**Calculated estimated Vickers hardness, density and bulk modulus of crystals of space group Cm**

We look at 11 crystals of space group Cm. The table gives their estimated Vickers hardness, density and bulk modulus. The values were calculated in SevenNet with SevenNet-l3i5. The mean atomic mass is not a calculated result. It follows from the formula.

<table>
<tr><th>crystal</th><th>estimated Vickers hardness (GPa)</th><th>density (g/cm³)</th><th>mean atomic mass (u)</th><th>bulk modulus (GPa)</th></tr>
<tr><td>AlGa4InN6</td><td>13.00</td><td>5.74</td><td>42</td><td>166</td></tr>
<tr><td>Al3Ga3As2P4</td><td>5.58</td><td>3.61</td><td>47</td><td>74</td></tr>
<tr><td>Ga4In2AsP5</td><td>5.48</td><td>4.43</td><td>62</td><td>62</td></tr>
<tr><td>Al7SbAs2P4</td><td>5.11</td><td>3.05</td><td>42</td><td>70</td></tr>
<tr><td>Ga7SbAs2P4</td><td>5.10</td><td>4.62</td><td>63</td><td>64</td></tr>
<tr><td>AlGa2As2P</td><td>4.98</td><td>4.25</td><td>58</td><td>67</td></tr>
<tr><td>Al2B2SbAs3</td><td>4.95</td><td>4.50</td><td>53</td><td>61</td></tr>
<tr><td>Al2GaBAs4</td><td>4.57</td><td>4.27</td><td>54</td><td>65</td></tr>
<tr><td>In7SbAs2P4</td><td>3.96</td><td>4.97</td><td>86</td><td>50</td></tr>
<tr><td>AlGa2InSb2As2</td><td>3.23</td><td>4.96</td><td>84</td><td>48</td></tr>
<tr><td>Al3GaIn2Sb3As3</td><td>3.12</td><td>4.71</td><td>81</td><td>51</td></tr>
</table>

The bulk modulus and the estimated Vickers hardness mostly rise together. A crystal with a higher bulk modulus usually has a higher estimated Vickers hardness. Not every pair follows the trend. Take AlGa2As2P and Ga4In2AsP5, with a bulk modulus of 67 GPa and 62 GPa. The estimated Vickers hardness values are 4.98 GPa and 5.48 GPa. So the estimated Vickers hardness of AlGa2As2P is lower, against the trend.

The calculations say nothing about whether each crystal can actually be made. Some of them exist only on paper.